Below are 10 crystals that contain titanium with their shear modulus, Debye temperature, mean nearest-neighbour distance and density of states near the Fermi level. Every value comes from a PBEsol calculation in VASP 6.6.1.

| crystal | structure | shear modulus (GPa) | elastic Debye temperature (K) | mean nearest-neighbour distance (Å) | DOS within 0.2 eV of the Fermi level (states/eV per atom) |
|---|---|---|---|---|---|
| HfTiSi4 | F222 | 111.16 | 561 | 2.5757 | 0.34 |
| Ti3N | P6_322 | 75.28 | 551 | 2.0534 | 0.59 |
| Ti4C3N | Pm-3m | 207.10 | 978 | 2.1353 | 0.22 |
| Ti2NbCN2 | P3m1 | 195.04 | 849 | 2.1254 | 0.38 |
| TiRu6Mo | P4/mmm | 145.03 | 496 | 2.6811 | 1.18 |
| TiS | WC type | 112.21 | 667 | 2.4490 | 0.19 |
| TiNbB | P3m1 | 66.57 | 460 | 2.2160 | 0.73 |
| Hf3TiN4 | Pm-3m | 179.80 | 573 | 2.2177 | 0.37 |
| HfTiSi | P-62m | 94.43 | 433 | 2.6284 | 0.52 |
| ZrHf2TiN4 | I-4m2 | 172.85 | 605 | 2.2116 | 0.35 |

As a rule, though not without exceptions, a higher shear modulus goes with a higher Debye temperature in this table. The tendency does not hold for TiRu6Mo and HfTiSi4. The shear modulus of TiRu6Mo is higher (145.03 GPa against 111.16 GPa), but its Debye temperature is lower (496 K against 561 K). Among the 5 crystals that contain nitrogen, the mean Debye temperature is 711 K. The other crystals give a mean of 523 K.